Calculated gap between filled and empty levels and outward shift of the neighbours of point defects in crystals that contain tin

Listed below are the gap between filled and empty levels and outward shift of the neighbours of 6 point defects in crystals that contain tin, as calculated using PBE and the CP2K 2026.2 code.

| crystal | crystal structure | defect | gap between filled and empty levels (eV) | mean outward shift of neighbours (Å) |
|---|---|---|---|---|
| Si14GeSn | Amm2 | Si vacancy (site 1 of 7), cell of 31 atoms | 0.0 | -0.344 |
| Si2GeSn | Pmm2 | Ge vacancy, −2.4% biaxial strain in the (001) plane, cell of 31 atoms | 0.0 | -0.333 |
| SiGeSn2O8 | Immm | O vacancy (next to 1 Si and 2 Sn), cell of 23 atoms | 0.9 | -0.063 |
| CdSnF6 | R-3 | Sn-on-Cd antisite, cell of 32 atoms | 2.4 | 0.112 |
| Si2Ge3Sn | Cm | Sn-on-Si antisite (next to 2 Ge, 1 Si and 1 Sn), cell of 36 atoms | 0.1 | 0.168 |
| Si2Ge3SnN8 | Imm2 | Sn-on-Si antisite, cell of 28 atoms | 1.7 | 0.180 |

For most of the crystals, a larger gap between filled and empty levels goes together with a larger outward shift of the neighbours. One departure from the trend involves the O vacancy in SiGeSn2O8 and the Sn-on-Si antisite in Si2Ge3Sn: the O vacancy in SiGeSn2O8 has the larger gap between filled and empty levels of the two (0.9 eV versus 0.1 eV) but the smaller outward shift of the neighbours (-0.063 Å versus 0.168 Å).